# Calculated degree of spin polarisation near the Fermi level, density of states near the Fermi level and net spin moment per atom of crystals of space group P4mm

The following table contains degree of spin polarisation near the Fermi level, density of states near the Fermi level and net spin moment per atom for 12 crystals of space group P4mm. The values were calculated with SIESTA at the LDA level. The geometries used here had been relaxed with rev-vdW-DF2. Unlike the other values, the mean atomic mass follows from the chemical formula.

| crystal | mean atomic mass (u) | degree of spin polarisation (%) | DOS within 0.2 eV of the Fermi level (states/eV per atom) | net moment per atom (μB) |
|---|---|---|---|---|
| MnGeO2 | 39.89 | 11 | 0.34 | 0.9 |
| Cr2SiPbO6 | 43.53 | 98 | 0.38 | 0.4 |
| Cr2SnPbO6 | 52.59 | 100 | 0.39 | 0.4 |
| Cr2GePbO6 | 47.98 | 100 | 0.40 | 0.4 |
| Sc2CoIrO6 | 43.71 | 14 | 0.49 | 0.0 |
| CoIrAs2O6 | 49.70 | 15 | 0.58 | 0.2 |
| CoIrBi2O6 | 76.51 | 52 | 0.64 | 0.2 |
| Mn2TeSe | 79.11 | 48 | 0.68 | 0.7 |
| Fe2PBr | 55.64 | 27 | 0.71 | 1.1 |
| CoIrSb2O6 | 59.07 | 44 | 0.73 | 0.3 |
| InFePBr | 70.39 | 25 | 0.84 | 0.5 |
| Fe2TeSe | 79.57 | 14 | 0.94 | 0.9 |

No clear relation between the mean atomic mass and the net spin moment per atom is apparent in this table. When the 4 crystals that contain iridium are taken separately, their mean net spin moment per atom is 0.2 μB, against 0.7 μB for all others. The net spin moment per atom does not follow a single direction down the group in the series CoIrAs2O6 0.2 μB, CoIrSb2O6 0.3 μB, CoIrBi2O6 0.2 μB, where all other elements are kept the same.

Some of these crystals exist only on paper, and calculations of this kind do not show whether all of them can be made.